Listed here are 9 crystals of space group R-3m that contain nitrogen with their mean nearest-neighbour distance and band gap, all calculated with revTPSS using VASP.

\begin{tabular}{lrr}
\hline
crystal & mean nearest-neighbour distance (Å) & band gap (eV) \\
\hline
MgCN2 & 1.47 & 3.889 \\
CdCN2 & 1.52 & 2.423 \\
Si5SnN8 & 1.84 & 2.508 \\
HfSi5N8 & 1.84 & 1.866 \\
CdGeN2 & 1.88 & 0.000 \\
TaNb3N4 & 2.19 & 0.000 \\
ZrCdN2 & 2.29 & 1.703 \\
SrZrN2 & 2.37 & 0.222 \\
YInN2 & 2.39 & 1.527 \\
\hline
\end{tabular}

There is a general tendency for a larger band gap to be accompanied by a smaller mean nearest-neighbour distance. YInN2 is an exception: its band gap is larger than that of CdGeN2 (1.527 eV against 0.000 eV), yet its mean nearest-neighbour distance is larger (2.39 Å against 1.88 Å).